The table below lists the effective electron mass, effective hole mass and band gap of 18 crystals that contain gallium, as calculated with LDA in CP2K 2026.2. The crystal structures used here had previously been relaxed with r2SCAN. The column of mean atomic masses is derived from the formulas and not from the calculations.

| crystal | structure | electron mass (mₑ) | hole mass (mₑ) | mean atomic mass (u) | band gap (eV) |
|---|---|---|---|---|---|
| Al3GaSb4 | Cc | 0.07 | 0.12 | 80 | 0.674 |
| GaIn5P6 | P-4m2 | 0.04 | 0.09 | 69 | 0.416 |
| Ga7As5P2 | R3m | 0.04 | 0.09 | 66 | 0.522 |
| Ga5As2P3 | C2 | 0.06 | 0.14 | 59 | 1.012 |
| Al2Ga2As3P | P-4m2 | 0.09 | 0.18 | 56 | 1.069 |
| Al2Ga4As3P3 | P3m1 | 0.10 | 0.19 | 54 | 0.670 |
| AlGaIn2N4 | Pm | 0.11 | 0.30 | 48 | 0.692 |
| Ga3InN4 | Cm | 0.12 | 0.36 | 48 | 0.901 |
| Sc3Ga3In2N8 | Pm | 0.21 | 0.80 | 43 | 1.328 |
| Al3Ga3In2N8 | Pm | 0.19 | 0.61 | 39 | 1.134 |
| YSc2GaN4 | Cmmm | 0.21 | 0.34 | 38 | 0.395 |
| Ga2O3 | R-3c | 0.22 | 1.34 | 37 | 2.600 |
| Y3Al3Ga2N8 | Pm | 0.25 | 1.48 | 37 | 1.307 |
| Al2GaInN4 | P-6m2 | 0.18 | 0.58 | 37 | 1.322 |
| Ga3In2B3N8 | Pm | 0.30 | 0.61 | 36 | 0.573 |
| Al4Ga3InN8 | Cm | 0.24 | 0.77 | 34 | 2.146 |
| Ga3B2N5 | I-4m2 | 0.39 | 0.52 | 30 | 2.974 |
| Al5GaN6 | P31m | 0.30 | 0.68 | 24 | 3.877 |

Among these crystals, Al5GaN6 has the largest band gap and YSc2GaN4 the smallest. A larger band gap is generally accompanied by a larger effective hole mass in this table. The tendency does not hold in every case. Compare Al2Ga2As3P and Ga3In2B3N8: the former has the larger band gap (1.069 eV against 0.573 eV), but its effective hole mass is smaller (0.18 mₑ against 0.61 mₑ). A comparison of Y3Al3Ga2N8 and Al2GaInN4 is instructive. Their band gaps nearly coincide, at 1.307 eV and 1.322 eV, while their effective hole masses are 1.48 mₑ and 0.58 mₑ.

These calculations say nothing about whether all of the crystals can be made. Some are purely hypothetical and exist only on paper.